This table covers 11 point defects in crystals that contain bismuth. It shows the maximum shift of a host atom and outward shift of the neighbours of each. The values were computed with PBE+D3(BJ), using the unnamed code.

```
crystal       crystal structure                                                                                        defect  max. shift of a host atom (Å)  mean outward shift of neighbours (Å)
BiSb3Te3S3                  R3m                                                   Te vacancy (next to 3 Sb), cell of 29 atoms                          0.403                                −0.247
Bi3SbTe6                     Pm                                             Sb-on-Te antisite (site 3 of 6), cell of 30 atoms                          0.157                                −0.127
Bi3Sb3Te5Se4                 Cm                                   Bi-on-Te antisite (next to 1 Bi and 2 Sb), cell of 30 atoms                          0.191                                −0.107
Bi3Te2Se                   P3m1                                                    Bi vacancy (site 2 of 6), cell of 35 atoms                          0.262                                −0.091
BiSbSe3                     R3m  Sb-on-Se antisite (next to 3 Sb), −0.5% biaxial strain in the (0001) plane, cell of 35 atoms                          0.114                                −0.062
PdBi2                    I4/mmm                         Bi vacancy, −1.2% biaxial strain in the (001) plane, cell of 26 atoms                          0.192                                −0.057
TaBiS4                       Cm                                                                  Bi vacancy, cell of 35 atoms                          0.733                                −0.035
Bi4Te3Se3                    Pm                                                    Bi vacancy (site 3 of 8), cell of 39 atoms                          0.916                                −0.008
BiSbS3                   P2_1/m                                                            S-on-Sb antisite, cell of 30 atoms                          0.444                                 0.022
BiSbN2F2                   C2/c                                                                  Sb vacancy, cell of 23 atoms                          0.846                                 0.345
VBiP2Br2                     Pm                                                            Bi-on-V antisite, cell of 24 atoms                          0.577                                 0.512
```

The Bi-on-V antisite in VBiP2Br2 has the largest outward shift of the neighbours in the table, at 0.512 Å. The Te vacancy in BiSb3Te3S3 has the smallest, at −0.247 Å. The outward shift of the neighbours mostly grows with the maximum shift of a host atom. A few crystals may break this pattern. The Te vacancy in BiSb3Te3S3 and the Sb-on-Se antisite in BiSbSe3 go against this tendency. The Te vacancy in BiSb3Te3S3 has the larger maximum shift of a host atom, 0.403 Å against 0.114 Å. Yet its outward shift of the neighbours is smaller, −0.247 Å against −0.062 Å. The Bi vacancy in Bi4Te3Se3 and the Bi-on-V antisite in VBiP2Br2 likewise go against the tendency. The maximum shift of a host atom of the Bi vacancy in Bi4Te3Se3 (0.916 Å) is larger than that of the Bi-on-V antisite in VBiP2Br2 (0.577 Å). Even so, the outward shift of the neighbours of the Bi vacancy in Bi4Te3Se3 (−0.008 Å) is smaller than that of the Bi-on-V antisite in VBiP2Br2 (0.512 Å). 5 crystals contain tellurium. Their mean outward shift of the neighbours is −0.116 Å. The mean for the others is 0.121 Å.